**Crystals that contain tantalum: band gaps**

These 8 crystals that contain tantalum are listed with their band gaps, which we calculated with PBE0@PBE in GPAW 26.7.0. We used structures already relaxed with LDA and did not relax them again. The mean atomic mass column comes from the formula alone, not from the calculations.

| crystal | structure | mean atomic mass (u) | band gap (eV) |
|---|---|---|---|
| Cs2RbTaO8 | I-42m | 55.0 | 6.70 |
| NaLiTa2O6 | R3 | 48.8 | 6.01 |
| Ta2O5 | Pbam | 63.1 | 5.55 |
| LuTaO4 | P-4m2 | 70.0 | 5.23 |
| Ta2O5 | Cmmm | 63.1 | 4.67 |
| Na2TaNbO6 | P4/mmm | 41.6 | 4.31 |
| Li2TaNbO6 | P4/mmm | 38.4 | 4.25 |
| Ta2O5 | I4/mmm | 63.1 | 4.13 |

Cs2RbTaO8 has the largest band gap in the table, 6.70 eV, while Ta2O5 (I4/mmm) has the smallest, 4.13 eV. There is no clear pattern between band gap and mean atomic mass across these crystals.